Crystals of space group Fmmm: minimum optical phonon frequency and volume per atom

The table below lists the minimum optical phonon frequency and volume per atom of 12 crystals of space group Fmmm, calculated with PET-MAD-S 1.6 in UPET 0.3.1.

\begin{tabular}{lrr}
\hline
crystal & min. optical phonon at Γ (cm⁻¹) & volume per atom (Å³) \\
\hline
Ti4Si3C & -247.50 & 13.8 \\
AlGaCu & 78.10 & 14.7 \\
WMo6 & 57.86 & 15.8 \\
NbMo4 & 82.45 & 16.2 \\
NbMo2 & 121.65 & 16.4 \\
Nb3W2 & 59.92 & 17.3 \\
ZnCuSn & 59.67 & 18.4 \\
Al2TeS & -110.19 & 25.1 \\
Ga2TeS & -49.46 & 25.6 \\
CaSbCl & 51.01 & 27.3 \\
SiSn & 89.80 & 28.6 \\
GaInTeSe & -34.05 & 28.7 \\
\hline
\end{tabular}

In this set of crystals, the minimum optical phonon frequency and the volume per atom do not appear to be related in any clear way. The highest minimum optical phonon frequency in the table belongs to NbMo2 (121.65 cm⁻¹), and the lowest to Ti4Si3C (−247.50 cm⁻¹).

As is conventional, the table reports imaginary frequencies with a negative sign. A structure showing one or more of them is not stable in the form considered.